This entry covers 10 crystals that contain copper. Their degree of spin polarisation near the Fermi level and maximum atomic spin moment were calculated with PBEsol, using GPAW 26.7.0. The crystal structures had been relaxed with PBE before these calculations. Unlike the other columns, the mean atomic mass follows directly from the formula.

| crystal | mean atomic mass (u) | degree of spin polarisation (%) | max. spin moment of an atom (μB) |
|---|---|---|---|
| MnCoCu3Pd3 (P-4m2) | 77.97 | 73 | 3.79 |
| VCuS2 (P-3m1) | 44.65 | 87 | 1.67 |
| Co3Cu (P-6m2) | 60.09 | 67 | 1.65 |
| CoCu2 (fluorite) | 62.01 | 79 | 1.55 |
| CoCu6Pt (P-6m2) | 79.41 | 64 | 1.53 |
| Li2Cu2MoS4 (I-42m) | 40.57 | 66 | 1.18 |
| Ti4CoNiCu2 (P4mm) | 54.52 | 18 | 0.96 |
| NiCu3Pt2 (P-3m1) | 106.58 | 50 | 0.74 |
| ZnCuO2 (P-4m2) | 40.23 | 39 | 0.49 |
| NiCuIr (P3m1) | 104.82 | 15 | 0.45 |

- Of all entries, VCuS2 shows the highest degree of spin polarisation near the Fermi level (87 %). The lowest degree of spin polarisation near the Fermi level belongs to NiCuIr (15 %).
- In this table, the degree of spin polarisation near the Fermi level tends to be higher where the maximum atomic spin moment is larger.
- MnCoCu3Pd3 and VCuS2 do not fit the tendency. The maximum atomic spin moment is 3.79 μB for MnCoCu3Pd3 and 1.67 μB for VCuS2. The degree of spin polarisation near the Fermi level is 73 % for MnCoCu3Pd3 and 87 % for VCuS2, so the degree of spin polarisation near the Fermi level of MnCoCu3Pd3 is lower.
- Split the table into the 3 crystals that contain nickel and the rest. The mean degree of spin polarisation near the Fermi level is 28 % for the first group and 68 % for the second.